The table below lists the surface energy and mean nearest-neighbour distance of 18 films with (100) faces, calculated with MACE-MPA-0 in MACE.

```
crystal         crystal structure    film  surface energy (J/m²)  mean nearest-neighbour distance (Å)
MgSiO3(100)                  C2/m   6.2 Å                  0.190                               1.7293
GeO2(100)                  rutile  13.3 Å                  0.895                               1.8817
MgTaNbO6(100)             P-42_1m   7.1 Å                  0.880                               1.9327
HfO2(100)                I4_1/amd   4.0 Å                  0.868                               1.9876
YTaO4(100)                   P2_1  10.2 Å                  0.928                               2.0139
TaNbN2(100)                  Imm2   8.9 Å                  2.572                               2.1391
CoNi4Si10(100)               C2/m  11.0 Å                  1.420                               2.2998
Co2NiSi6(100)              I4/mmm   5.7 Å                  1.475                               2.3011
FeMoP(100)                   Pnma   5.9 Å                  2.784                               2.3231
CeNi2Ge2(100)              I4/mmm   4.1 Å                  1.224                               2.4336
CaCoNiAs2(100)              I-4m2   8.0 Å                  0.913                               2.4353
FeCo2Ni2(100)                C2/m  14.2 Å                  2.412                               2.4458
In5AsP4(100)                 Imm2   8.5 Å                  0.529                               2.5487
Cu5Pt(100)                   C2/m  15.7 Å                  1.449                               2.5555
CsMnP(100)                 P4/nmm   7.6 Å                  0.368                               2.6712
TaW(100)                     Cmmm  11.3 Å                  3.265                               2.7479
YScSb(100)                 P4/nmm   4.3 Å                  1.009                               3.0094
NaYBi(100)                 I4/mmm   6.7 Å                  0.637                               3.1920
```

The mean nearest-neighbour distance and the surface energy do not appear to be related in any systematic way for these crystals. The crystals NaYBi(100) and MgSiO3(100) mark the two ends of the range in mean nearest-neighbour distance, with 3.1920 Å and 1.7293 Å, respectively. With a mean nearest-neighbour distance of 2.3011 Å, Co2NiSi6(100) is nearly matched by FeMoP(100) (2.3231 Å) in this respect, yet the surface energy differs markedly, being 1.475 J/m² for Co2NiSi6(100) and 2.784 J/m² for FeMoP(100).